None of the numbers below were measured. The distance to the site's neighbours and change in volume per atom of these 9 germanium-doped crystals were calculated with PBEsol in the unnamed code.

```
crystal	crystal structure	defect	mean distance to neighbours (Å)	change in volume (%)
TiO2	P4_2/mnm	Ge-doped, cell of 48 atoms	1.922	3.047
Ga3In3SbAs5	P3m1	Ge-doped, cell of 48 atoms	2.493	-0.235
SiS2	I-42d	Ge-doped, cell of 48 atoms	2.233	0.510
V2O5	Pmmn	Ge-doped, cell of 28 atoms	1.841	-1.365
Ca2AsH	P4/mmm	Ge-doped, cell of 32 atoms	3.037	0.285
Sr3SiO	Pnma	Ge-doped, cell of 40 atoms	3.340	0.094
Al5SbAs3P	R3m	Ge-doped, cell of 40 atoms	2.441	0.018
Ga2InSbAs2	Imm2	Ge-doped, −1% biaxial strain in the (001) plane, cell of 30 atoms	2.539	0.427
MgB4	Pnma	Ge-doped, cell of 40 atoms	2.060	4.121
```

Of all the crystals here, Ge-doped MgB4 has the largest change in volume per atom (4.121 %) and Ge-doped V2O5 the smallest (-1.365 %). In this set, the change in volume per atom does not follow the distance to the site's neighbours in any obvious way.